For 10 crystals that contain selenium, the table gives the formation energy and transverse speed of sound as calculated with PET-OMAD-S. The calculations were run in UPET 0.3.1.

| crystal | formation energy (eV/atom) | transverse speed of sound (km/s) |
|---|---|---|
| Mg3BeSe4 (P-43m) | −1.074 | 2.415 |
| Zn3Te2Se (P3m1) | −0.471 | 2.088 |
| Zr3TeSe3S2 (R3) | −1.349 | 1.983 |
| SrCu2Se2 (I4/mmm) | −0.836 | 1.948 |
| GeSn2Te2Se (P-3m1) | −0.276 | 1.940 |
| ZnCd3Te2Se2 (Cmm2) | −0.467 | 1.682 |
| Pd4SeS7 (R3) | −0.302 | 1.666 |
| BeCd2Te2Se (P3m1) | −0.304 | 1.539 |
| Cd4Te3Se (Amm2) | −0.414 | 1.530 |
| Hg2SeS (Cm) | −0.190 | 1.284 |

Mg3BeSe4 has the highest transverse speed of sound in the table, 2.415 km/s, and Hg2SeS the lowest, 1.284 km/s. On the whole, the formation energy tends to be lower where the transverse speed of sound is higher. Compare GeSn2Te2Se and Cd4Te3Se: the transverse speed of sound is higher for GeSn2Te2Se (1.940 km/s, against 1.530 km/s), but the formation energy is higher (−0.276 eV/atom, against −0.414 eV/atom). SrCu2Se2 and GeSn2Te2Se are a useful pair here: almost the same transverse speed of sound (1.948 km/s versus 1.940 km/s), but a clearly different formation energy (−0.836 eV/atom versus −0.276 eV/atom).